Fermi velocity and volume per atom computed for crystals that contain palladium

GPAW was used to calculate the Fermi velocity and volume per atom of 8 crystals that contain palladium with PBE, and the results were entered in the table.

| crystal | structure | mean Fermi velocity (×10⁵ m/s) | volume per atom (Å³) |
|---|---|---|---|
| Pd2TeSe | P-6m2 | 4.980 | 20.396 |
| LiMg2Pd | Heusler | 8.296 | 17.082 |
| Ta2AuPd | Pmmm | 5.481 | 17.018 |
| TlPd3 | I4/mmm | 6.358 | 16.973 |
| ScPd3 | Cu3Au type | 3.729 | 16.062 |
| LiAgPd2 | Heusler | 3.638 | 15.546 |
| Pd2Pt | CdI2 type | 2.924 | 15.376 |
| PdRu | P4/mmm | 3.899 | 14.455 |

The volume per atom ranged from 14.455 Å³ for PdRu to 20.396 Å³ for Pd2TeSe. The table showed a tendency for crystals of higher Fermi velocity to have a larger volume per atom. An exception was TlPd3: its Fermi velocity of 6.358 ×10⁵ m/s was higher than the 4.980 ×10⁵ m/s of Pd2TeSe, yet its volume per atom, 16.973 Å³, was smaller than that of Pd2TeSe, 20.396 Å³.